On the density and mean nearest-neighbour distance of crystals of two elements

We consider here 12 crystals of two elements, whose density and mean nearest-neighbour distance were computed with rigid-ion Morse in LAMMPS 22 Jul 2025 and are listed in the table that follows. The mean atomic mass requires no calculation, being determined by the composition.

| crystal | structure | density (g/cm³) | mean atomic mass (u) | mean nearest-neighbour distance (Å) |
|---|---|---|---|---|
| TiO2 | fluorite | 4.4 | 27 | 2.1322 |
| TiO2 | Pa-3 | 4.5 | 27 | 2.0090 |
| TiO2 | rutile | 4.2 | 27 | 1.9561 |
| GeO2 | Pa-3 | 6.5 | 35 | 1.9392 |
| SnO2 | P6_3/mmc | 2.9 | 50 | 1.9182 |
| Al2O3 | Pbcn | 4.1 | 20 | 1.8265 |
| SiO2 | rutile | 4.0 | 20 | 1.8118 |
| GeO2 | Fddd | 3.4 | 35 | 1.7137 |
| SiO2 | Cmce | 1.9 | 20 | 1.6051 |
| SiO2 | Fddd | 2.4 | 20 | 1.5992 |
| SiO2 | P3_221 | 2.6 | 20 | 1.5932 |
| SiO2 | P4_12_12 | 2.5 | 20 | 1.5900 |

- The mean nearest-neighbour distance ranges from 1.5900 Å for SiO2 (P4_12_12) to 2.1322 Å for TiO2 (fluorite).
- Taken as a whole, the table shows the mean nearest-neighbour distance increasing with the density, albeit not in every case.
- The tendency does not hold for GeO2 (Pa-3) and TiO2 (fluorite). Although the density of GeO2 (Pa-3) is higher (6.5 g/cm³ as against 4.4 g/cm³), its mean nearest-neighbour distance of 1.9392 Å is smaller than the 2.1322 Å of TiO2 (fluorite).
- Another case of this kind concerns SiO2 (rutile) and SnO2. Although the density of SiO2 (rutile) is higher (4.0 g/cm³, as opposed to 2.9 g/cm³ for SnO2), its mean nearest-neighbour distance is smaller, namely 1.8118 Å against 1.9182 Å.